**Computed band gap and volume per atom, crystals that contain oxygen**

Calculated values of band gap and volume per atom follow for 17 crystals that contain oxygen. Method: LDA. Program: VASP.

<table>
<tr><th>crystal</th><th>structure</th><th>band gap (eV)</th><th>volume per atom (Å³)</th></tr>
<tr><td>KTaO3</td><td>cubic perovskite</td><td>2.12</td><td>12.4</td></tr>
<tr><td>MnO2</td><td>P6_3/mmc</td><td>0.18</td><td>11.0</td></tr>
<tr><td>EuO</td><td>rock salt</td><td>0.00</td><td>14.7</td></tr>
<tr><td>MnO</td><td>R-3m</td><td>0.49</td><td>9.9</td></tr>
<tr><td>Rb3ClO</td><td>Pm-3m</td><td>0.27</td><td>29.4</td></tr>
<tr><td>PbO</td><td>Pbcm</td><td>2.00</td><td>18.2</td></tr>
<tr><td>SnO2</td><td>Pnnm</td><td>1.09</td><td>11.9</td></tr>
<tr><td>CaO</td><td>rock salt</td><td>3.43</td><td>13.1</td></tr>
<tr><td>SnO2</td><td>R3m</td><td>1.45</td><td>12.1</td></tr>
<tr><td>Si16O</td><td>P1</td><td>0.33</td><td>18.8</td></tr>
<tr><td>Ag3O</td><td>P-31m</td><td>0.00</td><td>14.2</td></tr>
<tr><td>BiBrO</td><td>P4/nmm</td><td>2.02</td><td>19.8</td></tr>
<tr><td>Mg3Si4H2O12</td><td>P-1</td><td>5.29</td><td>10.4</td></tr>
<tr><td>SiO2</td><td>P-1</td><td>5.33</td><td>17.3</td></tr>
<tr><td>Rb2O3</td><td>I-43d</td><td>0.00</td><td>17.6</td></tr>
<tr><td>ZrO2</td><td>fluorite</td><td>3.33</td><td>10.6</td></tr>
<tr><td>SiO2</td><td>P4_32_12</td><td>5.47</td><td>13.8</td></tr>
</table>

Mean band gap: 4.10 eV for the 4 crystals that contain silicon, 1.26 eV for the rest. Knowing the band gap of a crystal in this table says little about its volume per atom.

Band gaps calculated with LDA are usually smaller than measured ones. Densities calculated with LDA are usually slightly too high, because the volumes are slightly too small.